Using VASP 6.6.1 with PBE+U, we calculated the lattice parameters a of 9 crystals of space group P4_322 that contain oxygen. Here are the numbers. The mean atomic mass in the table comes straight from the formula, not from the calculations.

```
crystal   mean atomic mass (u)  a (Å)
NbTlFeO4                    60  6.746
TaCrAgO4                    58  6.621
TaFeAgO4                    58  6.584
NbCoAgO4                    46  6.465
TaMnCuO4                    52  6.384
NaNbCoO4                    34  6.378
NbNiAgO4                    46  6.343
NaMnIrO4                    48  6.337
ZnCrRhO4                    41  6.029
```

- Broadly speaking, the crystals whose lattice parameter a is larger are also the ones whose mean atomic mass is higher.
- For NaNbCoO4 against NaMnIrO4 it works the other way: the larger lattice parameter a belongs to NaNbCoO4 (6.378 Å against 6.337 Å), but the mean atomic mass of NaNbCoO4 is lower (34 u against 48 u).
- A good pair to compare is TaMnCuO4 and NaNbCoO4. Their lattice parameters a are close, at 6.384 Å and 6.378 Å, while their mean atomic masses are well apart, at 52 u and 34 u.